I've put the work function and density of states near the Fermi level of 14 films with (001) faces into the table below. The figures come from PW91 calculations run in VASP 6.6.1. These calculations start from structures relaxed earlier with PBE.

```
crystal         crystal structure                     film  work function (eV)  DOS within 0.2 eV of the Fermi level (states/eV per atom)
Au(001)                       bcc                   11.6 Å               4.990                                                      0.288
TiSi2(001)                   Cmcm                   12.5 Å               4.460                                                      0.294
NbC(001)                rock salt                    6.7 Å               3.563                                                      0.395
MgAl2Cu(001)                 Cmcm                   10.7 Å               4.241                                                      0.479
GaW4S8(001)                 F-43m                   14.7 Å               4.701                                                      0.485
Ta3Si4Ge2(001)                 C2                   20.0 Å               4.356                                                      0.561
MoSiGe(001)                  Cmcm                   11.6 Å               4.254                                                      0.571
AlNi(001)                    Pmmn                   10.2 Å               3.860                                                      0.583
Ni3Sn4(001)                  C2/m                   15.3 Å               4.335                                                      0.587
HfNi(001)                       –  10 Å, Hf at the surface               4.057                                                      0.806
Zr2Hf3Ni5(001)                  –  10 Å, Zr at the surface               3.957                                                      0.827
Fe2Ni(001)                 I4/mmm                   16.6 Å               4.653                                                      0.914
TiSe(001)                    Pnma                    6.3 Å               4.051                                                      0.969
Co5Ni2(001)                     –  12 Å, Ni at the surface               4.812                                                      1.313
```

Of all the crystals here, Au(001) has the largest work function (4.990 eV) and NbC(001) the smallest (3.563 eV). As far as this table goes, knowing the density of states near the Fermi level of a crystal tells you little about its work function.